## Band gaps for a set of crystals with the spinel structure that contain oxygen

Calculations with WC in FLEUR were carried out for 8 crystals with the spinel structure that contain oxygen, and the resulting band gaps are collected in the table. Structural relaxation was done separately with r2SCAN, and the relaxed structures were used as input. Unlike the other columns, the mean atomic mass is taken from the formula rather than from the calculations.

```
crystal,band gap (eV),mean atomic mass (u)
MgAl2O4,5.3,20.32
Na2MoO4,4.5,29.42
ZnAl2O4,4.0,26.19
Sc2CdO4,2.7,38.05
CdAl2O4,2.7,32.91
Ga2CdO4,1.7,45.12
V2AlO4,0.0,27.55
Al2CuO4,0.0,25.93
```

In this set of crystals, band gap and mean atomic mass do not appear to be related in any clear way.